This table gathers 9 crystals of space group I-42d that contain nitrogen and gives the shear modulus, elastic constant C44 and volume per atom of each, as MACE-MPA-0 predicts them in MACE.

| crystal | shear modulus (GPa) | C44 (GPa) | volume per atom (Å³) |
|---|---|---|---|
| TiCdN2 | 47 | 64.27 | 14.11 |
| Si2PbN4 | 55 | 82.17 | 12.17 |
| MgTiN2 | 58 | 84.16 | 12.77 |
| MgSnN2 | 57 | 86.84 | 14.41 |
| TiZnN2 | 56 | 88.31 | 12.31 |
| BePbN2 | 70 | 95.09 | 12.00 |
| CdGeN2 | 63 | 95.35 | 13.51 |
| MgGeN2 | 79 | 134.49 | 12.16 |
| BeGeN2 | 144 | 203.93 | 9.46 |

The volume per atom ranges from 9.46 Å³ for BeGeN2 up to 14.41 Å³ for MgSnN2. The table shows an opposing tendency: a larger volume per atom usually goes with a lower shear modulus. With a volume per atom of 13.51 Å³, CdGeN2 outranks Si2PbN4 at 12.17 Å³. Its shear modulus, however, comes out higher: 63 GPa for CdGeN2 against 55 GPa for Si2PbN4. The mean volume per atom reaches 11.71 Å³ in the 3 crystals that contain germanium and 12.96 Å³ in the remaining crystals.